### Table of surface energy and mean nearest-neighbour distance for films with (001) faces that contain platinum

All values in the table were calculated with MACE-MPA-0 in MACE and give the surface energy and mean nearest-neighbour distance of 12 films with (001) faces that contain platinum.

```
crystal        crystal structure    film  surface energy (J/m²)  mean nearest-neighbour distance (Å)
Au8Pt(001)                I4/mmm   4.1 Å                  0.994                                 2.83
NbPt2(001)                  Immm  12.7 Å                  2.014                                 2.82
PtBi2(001)                  Pa-3  13.4 Å                  0.440                                 2.79
Pd3Pt2(001)                 Immm  13.9 Å                  1.757                                 2.76
PtRu2(001)                  Immm   8.3 Å                  3.108                                 2.65
CoPt(001)                   Pmma   9.1 Å                  1.764                                 2.60
GaPt(001)                  P2_13   9.9 Å                  0.896                                 2.56
HfPtSi(001)                 Pnma   7.5 Å                  2.082                                 2.55
BaPt4Si4(001)               I4/m   4.6 Å                  0.888                                 2.53
PtSi(001)                   Pnma  11.8 Å                  1.388                                 2.43
CoPtSi2(001)                P2_1   9.6 Å                  1.254                                 2.33
PtP2(001)                   Pa-3   5.7 Å                  1.163                                 2.24
```

In the table, the highest surface energy belongs to PtRu2(001) (3.108 J/m²) and the lowest surface energy to PtBi2(001) (0.440 J/m²). For these crystals, mean nearest-neighbour distance and surface energy are not clearly related. A pair with similar mean nearest-neighbour distance but clearly different surface energy is HfPtSi(001) (2.55 Å, 2.082 J/m²) and BaPt4Si4(001) (2.53 Å, 0.888 J/m²).